**Crystals that contain tantalum: effective electron mass and band gap**

The table below lists the effective electron mass and band gap of 12 crystals that contain tantalum, all calculated with PBE in VASP 6.6.1. Compared with measurements, PBE usually underestimates band gaps.

| crystal | electron mass (mₑ) | band gap (eV) |
|---|---|---|
| TaPb2SbS6 (C2/m) | 0.23 | 0.4 |
| LuScTa2O8 (I-4) | 2.72 | 3.8 |
| NaSr2Ta3O10 (P4/mmm) | 0.42 | 2.1 |
| ScTaO4 (Pbcn) | 0.98 | 3.2 |
| TaPb2BiS6 (C2/m) | 0.29 | 0.5 |
| Ta4AgBiO12 (P-1) | 3.94 | 2.6 |
| LiTa2AuO6 (R3) | 0.92 | 1.5 |
| Mg2TaAlO6 (Fm-3m) | 0.30 | 1.6 |
| Na3TaH6O7 (R3) | 0.54 | 4.3 |
| TaAg2AsO6 (R-3) | 0.49 | 1.3 |
| TaNbTl6Se8 (P-43m) | 1.22 | 2.1 |
| Ta3NbO10 (Pmm2) | 0.59 | 1.8 |

The band gap and the effective electron mass go roughly hand in hand: a larger band gap usually comes with a larger effective electron mass. An exception is found in Na3TaH6O7 and TaNbTl6Se8, where the crystal with the larger band gap, Na3TaH6O7 (4.3 eV against 2.1 eV), has the smaller effective electron mass, 0.54 mₑ against 1.22 mₑ. The largest effective electron mass in the table belongs to Ta4AgBiO12 (3.94 mₑ), the smallest to TaPb2SbS6 (0.23 mₑ).